## Densities of states near the Fermi level of crystals that contain silicon

The entries in the table are the densities of states near the Fermi level of 12 crystals that contain silicon, computed with PBE in CP2K. The geometries entering these calculations come from an earlier relaxation with PBEsol. The column with the mean atomic mass is taken from the formula of each crystal rather than computed.

| crystal | structure | mean atomic mass (u) | DOS within 0.2 eV of the Fermi level (states/eV per atom) |
|---|---|---|---|
| NiSi2 | I4/mcm | 38.3 | 0.30 |
| Co2PdSi6 | P-3m1 | 43.6 | 0.25 |
| CoNiSiGe | P2_1 | 54.6 | 0.44 |
| Ni4SiGe | P-6m2 | 55.9 | 0.58 |
| HfNbSi4 | Amm2 | 64.0 | 0.44 |
| ZrSiGe | C2/c | 64.0 | 0.32 |
| BaSi2 | R-3m | 64.5 | 0.44 |
| TaSi2Ge2C | P3m1 | 65.7 | 0.34 |
| TaWSi4 | C2/m | 79.5 | 0.23 |
| Ta2CoNiSi2 | R3m | 89.3 | 0.51 |
| In2Au3Pd2Si3 | P2/m | 111.8 | 0.29 |
| Pt2SiGe | Pmn2_1 | 122.7 | 0.24 |

The density of states near the Fermi level does not follow the mean atomic mass in any recognisable way here. The density of states near the Fermi level ranges from 0.23 states/eV per atom for TaWSi4 to 0.58 states/eV per atom for Ni4SiGe. Among the entries, 4 crystals contain nickel. Their density of states near the Fermi level averages 0.46 states/eV per atom, while the others average 0.32 states/eV per atom.

A calculation of this kind does not establish that a crystal can be made, and some of the crystals considered here exist only on paper.